### Density of states near the Fermi level and work function, computed for sheets that contain selenium

Listed are 6 sheets that contain selenium. For each, density of states near the Fermi level and work function were calculated with PBE, using PySCF. Structure relaxation was carried out with PBE+D3(BJ) prior to the calculations reported here.

```
crystal            form  DOS within 0.2 eV of the Fermi level (states/eV per atom)  work function (eV)
CuSe           3 layers                                                      0.677                 5.5
TaSnSe2S2      2 layers                                                      0.402                 5.5
MoSnSe2S2  single layer                                                      0.363                 5.8
MoTeSe         2 layers                                                      0.335                 4.7
TiSe2          2 layers                                                      0.280                 5.4
TiSnSe2S2      2 layers                                                      0.244                 5.9
```

No clear dependence of density of states near the Fermi level on work function is apparent in these data. The largest work function in the table is that of TiSnSe2S2 (5.9 eV), the smallest that of MoTeSe (4.7 eV). Mean work function: 5.7 eV for the 3 crystals that contain sulfur, 5.2 eV for the rest.